### Table of calculated volume per atom and density for crystals that contain bismuth

Calculations with PBE in the unnamed plane-wave code were carried out for 15 crystals that contain bismuth. The table gives the resulting volume per atom and density. The column for mean atomic mass is computed from the formula of each crystal and is independent of the method used.

```
crystal,volume per atom (Å³),density (g/cm³),mean atomic mass (u)
Cs4NbBiBr12 (R-3m),41.7,3.968,99.6
Pb3Bi2 (P-3m1),36.6,9.442,207.9
Ge2BiSbTe5 (Cm),33.1,6.218,123.8
Y2BiSb (P4/mmm),30.8,6.861,127.1
Al3In3Bi3As2P (Cm),30.8,5.549,102.8
Mg3BiAs (Pmm2),27.9,4.246,71.4
Cd2Bi (P6/mmm),27.1,8.865,144.6
GaGeBiSe4 (I-4m2),25.5,6.219,95.3
WBiP (Pmn2_1),21.4,10.975,141.3
GaInAg9Bi (P3m1),19.3,9.778,113.7
Bi2O3 (Fdd2),18.6,8.333,93.2
SrBiSbO6 (P312),15.8,5.989,57.2
MnSnBi2O6 (Cm),15.4,7.417,68.8
Ca2TaBiO6 (I4/m),14.4,6.514,56.6
LiNb2BiO6 (P4/mmm),13.1,6.324,49.8
```

In general, the mean atomic mass is higher where the volume per atom is larger, with some exceptions. Not every pair follows the trend, however. Cs4NbBiBr12 has a larger volume per atom than Cd2Bi, with 41.7 Å³ compared with 27.1 Å³, but its mean atomic mass of 99.6 u is lower than the 144.6 u of Cd2Bi. Another exception is found for Al3In3Bi3As2P and WBiP. Although Al3In3Bi3As2P has the larger volume per atom, at 30.8 Å³ against 21.4 Å³, its mean atomic mass of 102.8 u is lower than the 141.3 u obtained for WBiP. Dividing the table into the 5 crystals that contain oxygen and the remainder gives mean volumes per atom of 15.5 Å³ and 29.4 Å³, respectively. The largest volume per atom in the table belongs to Cs4NbBiBr12 (41.7 Å³), the smallest to LiNb2BiO6 (13.1 Å³). The densities obtained here are likely slightly too low, since PBE usually gives volumes slightly larger than measured.